**Distance to the site's neighbours, density of states near the Fermi level and change in volume per atom of point defects in crystals that contain sulfur**

Here are 6 point defects in crystals that contain sulfur. The distance to the site's neighbours, density of states near the Fermi level and change in volume per atom in each row come from PBE+D3(BJ) calculations run in the unnamed plane-wave code.

| crystal | crystal structure | defect | mean distance to neighbours (Å) | DOS within 0.4 eV of the Fermi level (states/eV per atom) | change in volume (%) |
|---|---|---|---|---|---|
| PtSeS | P3m1 | 25% Cl | 2.58 | 0.323 | 3.706 |
| NbMoSe2S2 | P-6m2 | 5.56% Bi | 2.85 | 0.420 | 1.013 |
| TiPtS4 | P-3m1 | In-doped, cell of 24 atoms | 2.58 | 0.180 | 0.637 |
| Pt3SnSe6S2 | P3m1 | Sb-doped, cell of 48 atoms | 2.65 | 0.225 | 0.344 |
| HfTiSe2S2 | P2/m | 12.5% As | 2.61 | 0.258 | −1.442 |
| Zr2TeS3 | P3m1 | 16.7% P, +3% biaxial strain in the (0001) plane | 2.57 | 0.524 | −4.087 |

In this table the distance to the site's neighbours and the density of states near the Fermi level show no clear relation. The density of states near the Fermi level ranges from 0.180 states/eV per atom for In-doped TiPtS4 up to 0.524 states/eV per atom for Zr2TeS3 with 16.7% P. Mean density of states near the Fermi level: 0.243 states/eV per atom for the 3 crystals that contain platinum, 0.401 states/eV per atom for all others. Same distance to the site's neighbours within a small margin, 2.58 Å for PtSeS with 25% Cl and 2.57 Å for Zr2TeS3 with 16.7% P, but a clear gap in density of states near the Fermi level: 0.323 states/eV per atom and 0.524 states/eV per atom.